I've put the maximum atomic spin moments of 7 crystals that contain oxygen into the table below. The figures come from RPBE+U calculations run in VASP. For the geometries, I used structures that had been relaxed with PBE beforehand. Just to be clear, the mean atomic masses are not computed results but are simply derived from the formulae.

```
crystal             max. spin moment of an atom (μB)  mean atomic mass (u)
Gd2LuScO6 (P2_1/c)                             6.836                 63.04
GdLuO3 (Pnma)                                  6.837                 76.04
Gd2O3 (P-3m1)                                  6.833                 72.50
LuCrO3 (Pnma)                                  2.885                 54.99
GdScO3 (Pnma)                                  6.836                 50.04
TiIn3O6 (R3)                                   0.370                 48.83
Nb2WMoO8 (C2/m)                                2.283                 49.47
```

Of all the crystals here, GdLuO3 has the largest maximum atomic spin moment (6.837 μB) and TiIn3O6 the smallest (0.370 μB). On the whole, crystals with a larger maximum atomic spin moment also have a higher mean atomic mass, though not without exceptions. GdScO3 has a larger maximum atomic spin moment than Gd2O3 (6.836 μB against 6.833 μB), but its mean atomic mass, 50.04 u, is lower than that of Gd2O3, 72.50 u. Compare GdLuO3 and GdScO3: nearly equal in maximum atomic spin moment (6.837 μB, 6.836 μB), yet clearly apart in mean atomic mass (76.04 u, 50.04 u).